# Calculated values: mean nearest-neighbour distance, formation energy and density of states near the Fermi level of crystals that contain iridium

For 12 crystals that contain iridium, the table gives the mean nearest-neighbour distance, formation energy and density of states near the Fermi level as calculated with PBEsol in VASP 6.6.1.

| crystal | structure | mean nearest-neighbour distance (Å) | formation energy (eV/atom) | DOS within 0.2 eV of the Fermi level (states/eV per atom) |
|---|---|---|---|---|
| ZrTaZnIr | P4mm | 2.73 | -0.32 | 0.808 |
| IrMo | Pmma | 2.70 | -0.35 | 0.669 |
| RhIr | P-3m1 | 2.68 | 0.06 | 1.419 |
| Nb2Co3Ir3 | P-4m2 | 2.63 | -0.42 | 0.651 |
| CuPtIr | P3m1 | 2.61 | 0.05 | 1.293 |
| Al3NiRhIr | P4mm | 2.54 | -0.90 | 0.423 |
| Ni2Cu2Ir | R-3m | 2.50 | 0.04 | 1.038 |
| Pd3Pt2IrGe3 | Pm | 2.48 | -0.40 | 0.350 |
| Al4CoIr | P4/mmm | 2.47 | -0.55 | 0.383 |
| Ir4SiGe3 | Pm | 2.46 | -0.43 | 0.529 |
| Ti2PdIrSi4 | Pm | 2.41 | -0.59 | 0.447 |
| Co2PdIrSi4 | Pm | 2.31 | -0.66 | 0.280 |

As a tendency, a higher density of states near the Fermi level is found together with a higher formation energy. One exception is Pd3Pt2IrGe3, whose formation energy (-0.40 eV/atom) is higher than that of Ti2PdIrSi4 (-0.59 eV/atom) while its density of states near the Fermi level (0.350 states/eV per atom) is lower than that of Ti2PdIrSi4 (0.447 states/eV per atom). The density of states near the Fermi level is highest for RhIr (1.419 states/eV per atom) and lowest for Co2PdIrSi4 (0.280 states/eV per atom).